# Computed band gaps for crystals that contain cadmium

We ran r2SCAN calculations in VASP for 9 crystals that contain cadmium. The table shows the resulting band gaps. All crystal structures had been relaxed with PBEsol before these calculations. Mean atomic masses come from the formulas, not from the calculations.

```
crystal	band gap (eV)	mean atomic mass (u)
CdAu3Pb (P3m1)	0.00	182.1
Cd3Te2Se (P-3m1)	0.00	111.9
Cd4As2S (P3m1)	0.00	90.2
Zn2Cd2TeSe2S (P3m1)	0.92	84.1
Zn2CdHgP2Br2 (Pmm2)	1.70	83.2
Zn3CdHgS5 (R3m)	1.23	66.9
ZnCd2Sn3O6 (Cm)	1.51	61.9
CdGeP2 (I-42d)	1.29	61.7
CdAl2O4 (Cmcm)	3.43	32.9
```

Crystals with a larger band gap mostly have a lower mean atomic mass. Not all crystals follow this. Zn2CdHgP2Br2 has a larger band gap than CdGeP2, 1.70 eV against 1.29 eV. Its mean atomic mass, 83.2 u, is still higher than the 61.7 u of CdGeP2.